Films that contain hydrogen compared by electron affinity, ionisation energy and minimum direct gap

We calculated the electron affinity, ionisation energy and minimum direct gap of 7 films that contain hydrogen with LDA, using SIESTA 5.4.2, and collected the results in the table below. All calculations start from structures relaxed with PBEsol.

```
crystal	crystal structure	film	electron affinity (eV)	ionisation energy (eV)	minimum direct gap (eV)
CsHF2(100)	I4/mcm	12.2 Å	1.2	7.616	6.42
NaBH4(001)	P4_2/nmc	14.5 Å	0.9	6.864	5.92
Mg3HF5(110)	–	10 Å, H at the surface	2.5	5.864	4.71
AlH3(100)	Pnnm	8.1 Å	3.2	5.462	2.71
K2PtH4(100)	I4/mmm	11.4 Å	2.5	4.919	2.47
Ge3H(111)	–	10 Å, H-capped, H at the surface	4.1	4.541	0.47
NaLi2H3(10-10)	P-3m1	7.9 Å	1.2	3.532	2.84
```

The ionisation energy is highest for CsHF2(100) (7.616 eV) and lowest for NaLi2H3(10-10) (3.532 eV). As a rule of thumb for this table, the larger the minimum direct gap, the higher the ionisation energy, although the trend is not strict. The trend does not hold for NaLi2H3(10-10) and K2PtH4(100). The minimum direct gap is 2.84 eV for NaLi2H3(10-10) and 2.47 eV for K2PtH4(100), while the ionisation energy is 3.532 eV for NaLi2H3(10-10), which is lower than the 4.919 eV of K2PtH4(100).